## Crystals of space group R-3m: net spin moment per atom, density of states near the Fermi level, density and volume per atom

For 6 crystals of space group R-3m we have calculated the net spin moment per atom, density of states near the Fermi level, density and volume per atom with PBEsol, and the runs were done in VASP. The results are tabulated below.

```
crystal     net moment per atom (μB)  DOS within 0.2 eV of the Fermi level (states/eV per atom)  density (g/cm³)  volume per atom (Å³)
Fe2SbBr                          1.2                                                        1.4             6.47                20.118
MgMn2GaNi4                       1.0                                                        0.7             7.57                12.031
TiCrN2                           0.5                                                        0.3             5.99                 8.856
PrZnPO                           0.5                                                        1.6             6.23                16.878
Mg3Cu2O5                         0.2                                                        0.7             4.98                 9.340
Ru3Sn2                           0.2                                                        1.2            10.35                17.355
```

There is a general tendency in the table for a higher density of states near the Fermi level to go with a larger volume per atom, although it does not hold for every pair. PrZnPO goes against this: its density of states near the Fermi level is higher than that of Fe2SbBr (1.6 states/eV per atom against 1.4 states/eV per atom), yet its volume per atom is smaller (16.878 Å³ against 20.118 Å³). Volume per atom runs from 8.856 Å³ for TiCrN2 up to 20.118 Å³ for Fe2SbBr.